Crystals of two elements: density of states near the Fermi level and Fermi velocity

For 10 crystals of two elements, the table gives the density of states near the Fermi level and Fermi velocity. The calculations used PBEsol as implemented in Elk. The crystal structures had been relaxed beforehand with r2SCAN.

```
crystal	DOS within 0.2 eV of the Fermi level (states/eV per atom)	mean Fermi velocity (×10⁵ m/s)
PaN (wurtzite)	1.32	1.86
MoAs (I4_1md)	0.73	3.29
NiRu (P4/nmm)	1.31	3.46
ScRu (CsCl type)	0.94	5.13
ScAl2 (P6/mmm)	0.40	5.37
ThIr (Cmcm)	0.59	6.08
ReW3 (Immm)	0.65	6.16
IrRu (R-3m)	0.91	6.91
AuSn (NiAs type)	0.33	11.49
SiGe (rock salt)	0.44	13.83
```

- Where the density of states near the Fermi level is higher, the Fermi velocity is usually lower.
- An exception is IrRu. Its density of states near the Fermi level is higher than that of ScAl2 (0.91 states/eV per atom against 0.40 states/eV per atom), but its Fermi velocity is higher: 6.91 ×10⁵ m/s against 5.37 ×10⁵ m/s.
- ScRu and MoAs are also an exception. ScRu has the higher density of states near the Fermi level (0.94 states/eV per atom against 0.73 states/eV per atom), yet its Fermi velocity is higher (5.13 ×10⁵ m/s against 3.29 ×10⁵ m/s).
- For the 3 crystals that contain ruthenium, the mean density of states near the Fermi level is 1.05 states/eV per atom, against 0.64 states/eV per atom for the rest.
- At 1.32 states/eV per atom, the density of states near the Fermi level of PaN is the highest in the set. The density of states near the Fermi level of AuSn is the lowest, at 0.33 states/eV per atom.